The table below lists the density of states near the Fermi level, formation energy and mean nearest-neighbour distance of 8 crystals that contain germanium, as calculated with PBE in VASP. It should be kept in mind that the mean atomic mass follows from the formula alone and is not a computed result.

```
crystal             DOS within 0.2 eV of the Fermi level (states/eV per atom)  formation energy (eV/atom)  mean nearest-neighbour distance (Å)  mean atomic mass (u)
YCdGe (P6_3/mmc)                                                          0.5                      -0.457                               2.8626                 91.32
Cu2GeSnO4 (P-3m1)                                                         0.3                      -0.830                               1.9381                 47.80
MgSi2GeP4 (I-4)                                                           0.2                      -0.157                               2.3398                 34.63
Ni3PtSi2Ge2 (P4mm)                                                        0.3                      -0.348                               2.3847                 71.57
YGe2Pb2 (P-3m1)                                                           0.3                      -0.268                               2.8946                129.71
GdFe2Ge2 (I4/mmm)                                                         1.0                      -0.455                               2.5015                 82.84
V6GeSn (Pm-3)                                                             1.4                      -0.186                               2.4116                 62.12
CoPd3Si2Ge2 (Pm)                                                          0.3                      -0.449                               2.4026                 72.45
```

- Of the crystals in the table, YGe2Pb2 has the largest mean nearest-neighbour distance, at 2.8946 Å, and Cu2GeSnO4 the smallest, at 1.9381 Å.
- On the whole, crystals with a higher mean atomic mass also have a larger mean nearest-neighbour distance.
- One exception is Cu2GeSnO4. Its mean atomic mass of 47.80 u exceeds the 34.63 u of MgSi2GeP4, while its mean nearest-neighbour distance, at 1.9381 Å, is smaller than that of MgSi2GeP4, at 2.3398 Å.

These calculations say nothing about whether all of the crystals can be made. Some are purely hypothetical and exist only on paper.